For 9 crystals of space group Imm2 that contain oxygen, we calculated the formation energy and band gap using PBE as implemented in the unnamed plane-wave code, and the results are collected here.

```
crystal    formation energy (eV/atom)  band gap (eV)
ZrHfTiO6                        -3.13            1.7
TiVO4                           -2.66            0.0
Zr2SiGeO8                       -2.61            2.0
HfNbSiO6                        -2.39            0.0
HfNbSnO6                        -2.38            0.0
HfNbGeO6                        -2.29            0.0
BaSrRu2O6                       -1.75            0.0
Zn3Sn2O5                        -1.17            1.0
Li4Ag4S3O                       -0.74            1.3
```

Here the formation energy and the band gap appear largely unrelated.